I ran PET-MAD-S 1.6 calculations in UPET for 10 crystals of space group P3m1, and the table gives their elastic constant C33, Young's modulus and Debye temperature.

\begin{tabular}{lrrr}
\hline
crystal & C33 (GPa) & Young's modulus (GPa) & elastic Debye temperature (K) \\
\hline
Ta2Nb3VN6 & 731.84 & 523 & 693 \\
Hf3Al2WC2 & 273.96 & 276 & 434 \\
TaAlCN & 374.06 & 235 & 488 \\
Al3CuPt & 309.99 & 200 & 440 \\
Si5Ge6Sn & 148.48 & 105 & 366 \\
AlCuAg & 198.72 & 93 & 295 \\
LuCdCuAs2 & 108.72 & 67 & 216 \\
Al2InSb3 & 92.48 & 61 & 236 \\
Zn2CdTe2Se & 87.89 & 52 & 205 \\
CdHg2Te3 & 59.19 & 24 & 113 \\
\hline
\end{tabular}

Of the crystals in the table, Ta2Nb3VN6 has the highest Young's modulus, at 523 GPa, and CdHg2Te3 has the lowest Young's modulus, at 24 GPa. Crystals with a higher Young's modulus mostly have a higher Debye temperature as well. Hf3Al2WC2 does not follow this: its Young's modulus is higher than that of TaAlCN (276 GPa against 235 GPa), yet its Debye temperature is lower (434 K against 488 K). Crystals that contain cadmium (3 of them) average 48 GPa in Young's modulus, while the others average 213 GPa. Calculations of this kind do not show whether all of these crystals can be made, and some of them exist only on paper.